## Band gaps of crystals of space group P3m1 that contain oxygen

For this exercise I calculated the band gaps of 6 crystals of space group P3m1 that contain oxygen with PBE, running GPAW 26.7.0, and collected the results in the table below. Before these calculations, I relaxed the crystal structures with a different method, PBE+D3(BJ). I did not calculate the mean atomic mass. It comes directly from the chemical formula. I expect the band gaps from PBE to be smaller than measured, as is usually the case.

| crystal | mean atomic mass (u) | band gap (eV) |
|---|---|---|
| ReSnTeO8 | 51 | 0.00 |
| ScInO3 | 42 | 1.19 |
| YScO3 | 36 | 3.67 |
| ScGaO3 | 33 | 1.76 |
| ScAlO3 | 24 | 3.63 |
| MoSnTeO8 | 43 | 1.54 |

I see a tendency for mean atomic mass and band gap to move in opposite directions, with some exceptions. Among the exceptions I count YScO3 and ScGaO3. Here the crystal with the higher mean atomic mass, YScO3 (36 u against 33 u), has the larger band gap (3.67 eV against 1.76 eV).